Here we collect the elastic constant C12 and shear modulus of 9 crystals that contain carbon. The values come from calculations with PBEsol, run in the unnamed plane-wave code.

| crystal | structure | C12 (GPa) | shear modulus (GPa) |
|---|---|---|---|
| HfVWC3 | P3m1 | 147.85 | 196 |
| Ta4NbC4 | I4/m | 167.00 | 186 |
| Ta2Mo2CN | I-4m2 | 120.33 | 158 |
| Ti2CO | R-3m | 146.64 | 147 |
| NbVCO | P3m1 | 149.01 | 132 |
| Ta2V2CN | P3m1 | 146.28 | 131 |
| TiTa3Al2C2 | P3m1 | 115.03 | 130 |
| Ta2GaC | R3m | 114.29 | 128 |
| Lu2C | R-3m | 53.40 | 39 |

The elastic constant C12 is highest for Ta4NbC4, at 167.00 GPa. It is lowest for Lu2C, at 53.40 GPa. Crystals with a higher shear modulus mostly have a higher elastic constant C12 as well. Ta2Mo2CN and NbVCO break the pattern. The shear modulus is 158 GPa for Ta2Mo2CN and 132 GPa for NbVCO. The elastic constant C12 is 120.33 GPa for Ta2Mo2CN and 149.01 GPa for NbVCO, so that of Ta2Mo2CN is lower.